Here are 15 films with (010) faces. We calculated their density of states near the Fermi level and work function with optB88-vdW, using SIESTA. Structures first, then these numbers. The structures were relaxed with PBE.

```
crystal         crystal structure                     film  DOS within 0.2 eV of the Fermi level (states/eV per atom)  work function (eV)
Zr3CN2(010)                  Immm                    9.3 Å                                                      0.241               2.619
Ti6CN5(010)                  C2/m                   13.6 Å                                                      0.400               2.983
HfTiVN3(010)                 Imm2                    8.7 Å                                                      0.568               2.986
ZrNbZn2(010)                 Amm2                    9.5 Å                                                      1.051               3.205
RbRu2Ge2(010)                Fddd                    8.0 Å                                                      0.691               3.324
ZrSiGe(010)                  Fdd2                    6.8 Å                                                      0.681               3.507
Ti3Ni2Mo5(010)                  –  12 Å, Ni at the surface                                                      1.347               4.017
Al2Ni(010)                 P2_1/m                    7.0 Å                                                      0.534               4.118
ZrTiSi4(010)               P2_1/m                    7.3 Å                                                      0.448               4.313
WMo(010)                     Cmmm                    4.5 Å                                                      0.883               4.393
ZrP2(010)                    Pnma                    3.5 Å                                                      0.395               4.423
HfTiSi4(010)                 Amm2                    3.6 Å                                                      0.885               4.484
NiPtSi2(010)               Pmc2_1                    5.9 Å                                                      0.628               4.732
AlNi2As(010)               Pmc2_1                   17.0 Å                                                      0.479               4.773
Ni3P2Cl2(010)                C2/m                    4.7 Å                                                      0.811               4.855
```

Which crystal has the highest density of states near the Fermi level? That's Ti3Ni2Mo5(010), at 1.347 states/eV per atom. The lowest belongs to Zr3CN2(010), at 0.241 states/eV per atom. The work function doesn't tell you much about the density of states near the Fermi level here. They aren't related in any clear way.